## Change in volume per atom and distance to the site's neighbours of point defects in crystals that contain mercury

The change in volume per atom and distance to the site's neighbours of 11 point defects in crystals that contain mercury are listed in the table below. All values were calculated at the PET-OMat-S+D3(BJ) level with UPET.

```
crystal     crystal structure                                               defect  change in volume (%)  mean distance to neighbours (Å)
HgO                      Pnma                                             12.5% Bi                −3.892                           2.2808
HgS                    P3_221                           Cl-doped, cell of 24 atoms                 0.556                           2.6378
Zn2Cd2HgS5                R3m                                               20% Bi                 8.909                           2.7439
Cd2HgS3                  P3m1                            P-doped, cell of 36 atoms                 0.165                           2.4675
CdHgTeS                    Cm  12.5% Ga, +1.5% biaxial strain in the (11-20) plane                −0.487                           2.4646
Zn3HgTe4                 Amm2                                             12.5% Sb                −0.633                           2.6424
MgHgSe2                  P3m1                           Sb-doped, cell of 36 atoms                 1.543                           2.7725
Cd2HgTe2S                P3m1                           Bi-doped, cell of 24 atoms                 0.424                           2.8233
Zn2Hg2SeS3               P3m1                           Cd-doped, cell of 48 atoms                 1.005                           2.5834
HgTe              zinc blende                           Ge-doped, cell of 54 atoms                −0.595                           2.5659
ZnHg4Se5                  R3m                                             8.33% Ga                −1.168                           2.4617
```

Among the crystals considered, Zn2Cd2HgS5 with 20% Bi has the largest change in volume per atom, at 8.909 %, while the smallest change in volume per atom, −3.892 %, is obtained for HgO with 12.5% Bi. Crystals with a larger change in volume per atom tend to have a larger distance to the site's neighbours as well. A deviation is observed for P-doped Cd2HgS3 compared with Zn3HgTe4 with 12.5% Sb. Its change in volume per atom is larger (0.165 % against −0.633 %), but its distance to the site's neighbours (2.4675 Å) is smaller than that of Zn3HgTe4 with 12.5% Sb (2.6424 Å). The mean change in volume per atom amounts to 1.762 % for the 6 crystals that contain sulfur and to −0.949 % for the others.